### Computed lattice parameter c and minimum optical phonon frequency for crystals of the NiAs type

We consider 12 crystals of the NiAs type. Their lattice parameter c and minimum optical phonon frequency were calculated at the PBEsol level with the unnamed code and are listed in the table.

```
crystal  c (Å)  min. optical phonon at Γ (cm⁻¹)
TiSi     8.266                           176.16
NbS      6.596                           154.69
TaS      6.660                           106.55
AlAs     5.968                           156.85
AlP      5.757                           188.30
CoSn     5.155                           149.76
GaAs     6.379                            91.89
PtSn     5.434                            76.83
ZnPt     5.459                            99.15
RhSn     5.695                           147.01
TiSn     6.777                           118.88
VS       6.056                           208.00
```

The data give no clear sign that the lattice parameter c depends on the minimum optical phonon frequency.